**Computed density and mean nearest-neighbour distance for crystals of three elements**

The density and mean nearest-neighbour distance below are computed values. We got them with optB88-vdW in Quantum ESPRESSO, for 11 crystals of three elements. The mean atomic mass is here for reference. It's fixed by the formula, not computed.

```
crystal     structure  density (g/cm³)  mean atomic mass (u)  mean nearest-neighbour distance (Å)
ZnNiCu2        P4/mmm              8.8                  62.8                                 2.53
Sn3PbO8          Cmmm              7.4                  57.6                                 2.09
Ge3PbO8          Cmmm              7.2                  46.1                                 1.93
Y3TlC           Pm-3m              6.8                  96.6                                 2.65
Li2InPd         F-43m              6.0                  58.8                                 2.76
In3As2P         I-4m2              5.1                  87.5                                 2.63
Cd2SeS           P3m1              5.0                  84.0                                 2.60
AlInC    half-Heusler              5.0                  51.3                                 2.54
RbIO3             R3m              4.7                  52.1                                 2.10
ZnAlC    half-Heusler              4.6                  34.8                                 2.30
AlIn2P3         I-4m2              4.0                  58.3                                 2.48
```

Now compare the mean nearest-neighbour distance with the mean atomic mass. A larger mean nearest-neighbour distance mostly comes with a higher mean atomic mass. The trend isn't perfect. Compare Li2InPd with In3As2P. Mean nearest-neighbour distance: 2.76 Å and 2.63 Å. Mean atomic mass: 58.8 u and 87.5 u. So Li2InPd has the larger mean nearest-neighbour distance, but its mean atomic mass is lower. Put AlInC and Sn3PbO8 side by side as well. Mean nearest-neighbour distance: 2.54 Å for AlInC, 2.09 Å for Sn3PbO8. So AlInC is the one with the larger mean nearest-neighbour distance. Mean atomic mass: 51.3 u for AlInC, 57.6 u for Sn3PbO8. Here the mean atomic mass of AlInC is the lower one.